## Ionisation energy, electron affinity and minimum direct gap of films with (100) faces

I ran revPBE calculations in VASP 6.6.1 for 7 films with (100) faces, and the table collects the resulting ionisation energy, electron affinity and minimum direct gap. All structures used here come from an earlier relaxation with PBE.

```
crystal            crystal structure                    film  ionisation energy (eV)  electron affinity (eV)  minimum direct gap (eV)
Al5AsP4(100)                     I-4                   4.4 Å                    5.40                     4.5                      1.0
In3SbAsP(100)                      –  9 Å, As at the surface                    4.61                     4.0                      0.6
AlGa2As2P(100)                  Imm2                   8.0 Å                    5.14                     3.9                      1.4
In5Sb2As3(100)                  Imm2                   9.0 Å                    4.68                     3.9                      0.8
In6BiSb2AsP2(100)                  –  9 Å, Bi at the surface                    4.14                     3.8                      0.3
MgZnO2(100)                   Pmn2_1                   9.9 Å                    5.57                     3.4                      2.2
SiGe(100)                       Pmma         4.0 Å, H-capped                    4.98                     2.8                      2.2
```

If you compare minimum direct gaps and ionisation energies, the crystals with the larger minimum direct gaps mostly also have the higher ionisation energies. SiGe(100) goes against this. Its minimum direct gap is larger than that of Al5AsP4(100) (2.2 eV against 1.0 eV), yet its ionisation energy is lower (4.98 eV against 5.40 eV).